The maximum gap near the Fermi level and maximum atomic spin moment in the following table were computed in CP2K with PBEsol, for 9 point defects in crystals that contain zirconium. The crystal structures were relaxed beforehand with a different method, PBE.

| crystal | crystal structure | defect | max. gap near the Fermi level (eV) | max. spin moment of an atom (μB) |
|---|---|---|---|---|
| CsRbZrCl6 | F-43m | Cs vacancy, cell of 35 atoms | 3.6 | 0.044 |
| Zr3HfO8 | I-42m | Cu interstitial, cell of 25 atoms | 2.3 | 0.263 |
| ZrO2 | C2/m | 25% Y | 4.1 | 0.306 |
| ZrP2O7 | Pa-3 | Cl-doped, cell of 40 atoms | 2.8 | 0.531 |
| Zr3GeO8 | I-42m | Zr vacancy (4-fold site), cell of 23 atoms | 3.4 | 0.755 |
| ZrHfO4 | P-4m2 | Hf vacancy, cell of 23 atoms | 2.9 | 0.756 |
| Ba2ZrTiO6 | Fm-3m | 8.33% N | 1.1 | 0.800 |
| ZrTi3O8 | C222 | V-doped, cell of 36 atoms | 1.9 | 1.029 |
| BaZrO3 | cubic perovskite | 25% Fe | 0.9 | 3.476 |

As a rule, a larger maximum gap near the Fermi level goes with a smaller maximum atomic spin moment in this table, with some exceptions. Compare the Zr vacancy in Zr3GeO8 and the Cu interstitial in Zr3HfO8: the maximum gap near the Fermi level is larger for the Zr vacancy in Zr3GeO8 (3.4 eV, against 2.3 eV), but the maximum atomic spin moment is larger (0.755 μB, against 0.263 μB). The maximum gap near the Fermi level ranges from 0.9 eV for BaZrO3 with 25% Fe to 4.1 eV for ZrO2 with 25% Y.